**Minimum direct gaps of crystals that contain phosphorus**

Here are 18 crystals that contain phosphorus. The columns show minimum direct gaps. These are calculated values. The method is HSE06, and the program is PySCF 2.15.1. Before these calculations, the structures were relaxed. The method for that step was PBEsol. The atomic mass column needs no calculation. The formula fixes it.

```
crystal            mean atomic mass (u)  minimum direct gap (eV)
Al4AsP3 (Amm2)                     34.5                    2.187
GaAlP2 (Pmc2_1)                    39.7                    2.372
Al4SbAs2P (P3m1)                   51.3                    1.151
Ga2InP3 (Imm2)                     57.9                    2.090
AlGa3AsP3 (P3m1)                   50.5                    1.816
CdSnP2 (I-42d)                     73.3                    1.164
Al2AsP (Pmn2_1)                    40.0                    2.396
ScGaP2 (P3m1)                      44.2                    2.268
B3AsP2 (Pmm2)                      28.2                    2.080
In3SbP2 (I-4m2)                    88.0                    0.540
Al2InAsP2 (I-4m2)                  50.9                    2.534
GaInP2 (P-4m2)                     61.6                    1.701
Al2In2AsP3 (Pm)                    56.4                    1.796
BP (wurtzite)                      20.9                    3.668
Al2SbP (P3m1)                      51.7                    0.838
K4PCl (P-6m2)                      37.1                    1.181
Al3AsP2 (I-4m2)                    36.3                    2.641
AlGaInP3 (P3m1)                    50.7                    1.912
```

The mean atomic mass tends to go against the minimum direct gap. Crystals whose minimum direct gap is larger mostly have a mean atomic mass that is lower. Not every pair fits. Ga2InP3 has the larger minimum direct gap, 2.090 eV compared with 1.181 eV for K4PCl. Its mean atomic mass, 57.9 u, is higher than the 37.1 u of K4PCl. Among these crystals, BP has the largest minimum direct gap. In3SbP2 has the smallest one. The mean minimum direct gap is 0.843 eV for the 3 crystals that contain antimony. It is 2.120 eV for the remaining ones.